**Crystals that contain antimony compared by mean nearest-neighbour distance and formation energy**

Here we collect the mean nearest-neighbour distance and formation energy of 10 crystals that contain antimony. Every value was calculated with PBEsol+D3, using SIESTA 5.4.2.

<table>
<tr><th>crystal</th><th>structure</th><th>mean nearest-neighbour distance (Å)</th><th>formation energy (eV/atom)</th></tr>
<tr><td>Ga5Sb4As</td><td>I-4</td><td>2.56</td><td>-0.15</td></tr>
<tr><td>Ga5Sb4P</td><td>Imm2</td><td>2.54</td><td>-0.15</td></tr>
<tr><td>In8Sb7As</td><td>Fmm2</td><td>2.76</td><td>-0.09</td></tr>
<tr><td>GaIn2Sb3</td><td>I-4m2</td><td>2.74</td><td>-0.08</td></tr>
<tr><td>AlIn4SbP4</td><td>I-4</td><td>2.49</td><td>-0.23</td></tr>
<tr><td>In6SbAs2P3</td><td>Cm</td><td>2.58</td><td>-0.15</td></tr>
<tr><td>Ga5Sb4N</td><td>I-4</td><td>2.31</td><td>-0.15</td></tr>
<tr><td>In6Sb2As3P</td><td>Pmm2</td><td>2.66</td><td>-0.13</td></tr>
<tr><td>KSbO3</td><td>R-3</td><td>2.14</td><td>-1.65</td></tr>
<tr><td>Ga5Sb4P</td><td>I-4</td><td>2.51</td><td>-0.16</td></tr>
</table>

As a rule of thumb, the formation energy tends to be higher where the mean nearest-neighbour distance is larger. There are exceptions. Ga5Sb4P (I-4) goes against this: its mean nearest-neighbour distance is larger than that of Ga5Sb4N (2.51 Å against 2.31 Å), yet its formation energy is lower (-0.16 eV/atom against -0.15 eV/atom). No crystal here goes above the mean nearest-neighbour distance of In8Sb7As, which is 2.76 Å, or below that of KSbO3, which is 2.14 Å. The series Ga5Sb4N 2.31 Å, Ga5Sb4P (I-4) 2.51 Å, Ga5Sb4As 2.56 Å changes only one element, each time to the next one down the group, and the mean nearest-neighbour distance goes up every time.